## Computed band gap and mean nearest-neighbour distance for a set of films that contain magnesium

The table lists the band gap and mean nearest-neighbour distance of 8 films that contain magnesium, which I calculated with PBE in VASP 6.6.1.

| crystal | crystal structure | film | band gap (eV) | mean nearest-neighbour distance (Å) |
|---|---|---|---|---|
| MgAlPd2(110) | – | 9 Å, Al at the surface | 0.000 | 2.6524 |
| MgAg3(111) | Cu3Au type | 4.8 Å | 0.000 | 2.8907 |
| Mg4ZnPd(100) | C2/m | 20.2 Å | 0.000 | 2.7671 |
| LiMg2(0001) | P6_3/mmc | 22.7 Å | 0.000 | 3.0820 |
| MgS(10-10) | P6_3mc | 10.5 Å | 0.337 | 2.3776 |
| Mg2ZnCdO4(11-20) | R3m | 7.8 Å | 1.318 | 1.9830 |
| MgO(110) | zinc blende | 9.8 Å | 2.828 | 1.9463 |
| MgSiO3(001) | Pnma | 9.7 Å | 3.368 | 1.8249 |

Crystals with a larger mean nearest-neighbour distance mostly have a smaller band gap.